Calculation of band gaps for crystals that contain oxygen

The table lists the band gaps of 16 crystals that contain oxygen, as calculated with LDA in GPAW 26.7.0. Prior to these calculations, all structures were relaxed with PBE. The mean atomic mass in the table is not a result of the calculations but follows from the formula.

```
crystal	mean atomic mass (u)	band gap (eV)
SiO2 (P6_222)	20.03	5.3
ZnBe5O6 (P31m)	17.20	4.8
YGaO3 (C2/m)	41.33	3.1
Sc2TaNbO8 (Cm)	40.98	3.0
K2Si2Pb2O7 (P-3)	50.83	3.0
Sr2HfTiO6 (I4/m)	49.76	2.6
In2Si2O7 (C2/m)	36.16	2.6
BaTi2PbO6 (R3m)	53.63	2.6
TiO2 (P4_2/nmc)	26.62	2.4
ZrTi2Pb3O9 (P4mm)	63.50	1.8
SrAl2SnO6 (P-3m1)	35.63	1.1
GeSnO4 (I4_1md)	42.56	0.6
RbNa3O2 (P6/mmm)	31.07	0.0
SrAl2SnO6 (P4/mmm)	35.63	0.0
VO2 (rutile)	27.65	0.0
MnCd3O4 (Pm-3m)	57.02	0.0
```

For In2Si2O7 and SrAl2SnO6 (P4/mmm), the mean atomic masses of 36.16 u and 35.63 u are close, whereas the band gaps, 2.6 eV and 0.0 eV, are not. No clear relation between the mean atomic mass and the band gap is seen in this table. The 3 crystals that contain silicon have a mean band gap of 3.6 eV. For the others, the mean is 1.7 eV.

The band gaps given by LDA are usually smaller than measured values.